This table gathers calculated net spin moments per atom for 18 crystals that contain copper. The calculations were done in VASP 6.6.1 with LDA. The calculations start from structures that had already been relaxed with PBEsol. Note for the mean atomic mass: it comes from the formula alone, not from the calculations.

| crystal | structure | net moment per atom (μB) | mean atomic mass (u) |
|---|---|---|---|
| CoCu2Ag2Rh3 | P1 | 0.31 | 89 |
| ZnCuO2 | P3m1 | 0.00 | 40 |
| ZrMnCu2 | P4mm | 0.76 | 68 |
| Co2CuAg | Cm | 0.75 | 72 |
| FeCu6GeS8 | F-43m | 0.14 | 48 |
| CuPb2TeO6 | I4/m | 0.10 | 70 |
| Co3Cu2Ag2Rh | P1 | 0.66 | 78 |
| Co5Cu | P-62m | 1.28 | 60 |
| CsVCuN2 | P-4m2 | 0.00 | 55 |
| CoCu4Ag2Rh | P4/nmm | 0.20 | 79 |
| HfTiCu3 | P4mm | 0.02 | 83 |
| RbNaCuBr4 | I-4m2 | 0.00 | 70 |
| CuSnF6 | R-3 | 0.12 | 37 |
| InFe3Cu4 | Pmmm | 0.86 | 67 |
| AlCoCuIr | I-4m2 | 0.35 | 85 |
| RbVCuN2 | P-4m2 | 0.00 | 46 |
| FeCu2SnSe4 | I-42m | 0.00 | 77 |
| CsCuBrCl2 | Cmcm | 0.18 | 69 |

- Sorting by mean atomic mass leaves the net spin moment per atom without a clear pattern.
- Co3Cu2Ag2Rh and FeCu2SnSe4 have nearly the same mean atomic mass (78 u and 77 u) but clearly different net spin moments per atom: 0.66 μB and 0.00 μB.
- Among the crystals that contain cobalt, 6 in all, the mean net spin moment per atom is 0.59 μB, while the remaining crystals average 0.18 μB.

These calculations say nothing about whether every crystal here can be synthesised. Some of them are known only from calculations.